Results for crystals that contain iridium: net spin moment per atom and formation energy

Below are the net spin moment per atom and formation energy of 12 crystals that contain iridium. All values come from calculations with LDA in GPAW 26.7.0. Some of these crystals exist only on paper, and calculations like these do not show which of them can be made.

```json
[
  {"crystal": "MnCoIrGe", "structure": "F-43m", "net moment per atom (μB)": 1.243, "formation energy (eV/atom)": -0.1142},
  {"crystal": "MnIrSi", "structure": "Pnma", "net moment per atom (μB)": 0.997, "formation energy (eV/atom)": -0.3839},
  {"crystal": "Co4Ni2Ir", "structure": "Cm", "net moment per atom (μB)": 0.993, "formation energy (eV/atom)": 0.0354},
  {"crystal": "FeIr2Sn", "structure": "Heusler", "net moment per atom (μB)": 0.883, "formation energy (eV/atom)": 0.1321},
  {"crystal": "Mn2CoIrSi2", "structure": "Pmc2_1", "net moment per atom (μB)": 0.880, "formation energy (eV/atom)": -0.3915},
  {"crystal": "CoPtIr", "structure": "P3m1", "net moment per atom (μB)": 0.553, "formation energy (eV/atom)": 0.0463},
  {"crystal": "Co2PtIr2Ru", "structure": "Pm", "net moment per atom (μB)": 0.458, "formation energy (eV/atom)": 0.0662},
  {"crystal": "TaCoNiIr", "structure": "Pmmm", "net moment per atom (μB)": 0.094, "formation energy (eV/atom)": -0.4631},
  {"crystal": "NbCoNiIr", "structure": "Pmmm", "net moment per atom (μB)": 0.091, "formation energy (eV/atom)": -0.4023},
  {"crystal": "TiCoNiIr", "structure": "Pmmm", "net moment per atom (μB)": 0.065, "formation energy (eV/atom)": -0.5369},
  {"crystal": "CeIr3B", "structure": "Pm-3m", "net moment per atom (μB)": 0.009, "formation energy (eV/atom)": -0.4808},
  {"crystal": "Al3CoNiIr", "structure": "P3m1", "net moment per atom (μB)": 0.000, "formation energy (eV/atom)": -0.7265}
]
```

The net spin moment per atom ranges from 0.000 μB for Al3CoNiIr to 1.243 μB for MnCoIrGe. As a tendency, a larger net spin moment per atom goes with a higher formation energy. A few crystals may depart from it. Not every pair follows the tendency. MnIrSi has the larger net spin moment per atom (0.997 μB, compared with 0.458 μB for Co2PtIr2Ru), yet its formation energy is lower (-0.3839 eV/atom, compared with 0.0662 eV/atom). MnIrSi and Co4Ni2Ir almost share a net spin moment per atom (0.997 μB, 0.993 μB), while their formation energy values, -0.3839 eV/atom and 0.0354 eV/atom, lie clearly apart.